**Calculated formation energy, maximum atomic spin moment and volume per atom of crystals of space group Cc**

Below are 6 crystals of space group Cc. The formation energy, maximum atomic spin moment and volume per atom shown for them are PBE+U results from VASP.

```
crystal    formation energy (eV/atom)  max. spin moment of an atom (μB)  volume per atom (Å³)
Li2Fe3WO8                      -1.993                              4.27                  11.0
Li2VP2O8                       -2.690                              1.04                  12.8
LaMnTeO6                       -2.430                              3.86                  13.9
KCoSiO4                        -2.328                              3.06                  15.6
CoAs3O9                        -1.488                              3.12                  16.0
RbCrSiO4                       -2.560                              2.86                  16.4
```

Put the formation energy next to the maximum atomic spin moment. Where the formation energy is higher, the maximum atomic spin moment is mostly larger as well. Not every pair follows this. For KCoSiO4, the formation energy is -2.328 eV/atom, above the -2.430 eV/atom of LaMnTeO6. But the maximum atomic spin moment of KCoSiO4 is 3.06 μB, which is smaller than the 3.86 μB of LaMnTeO6. Li2Fe3WO8 has the largest maximum atomic spin moment here, 4.27 μB. Li2VP2O8 has the smallest, 1.04 μB.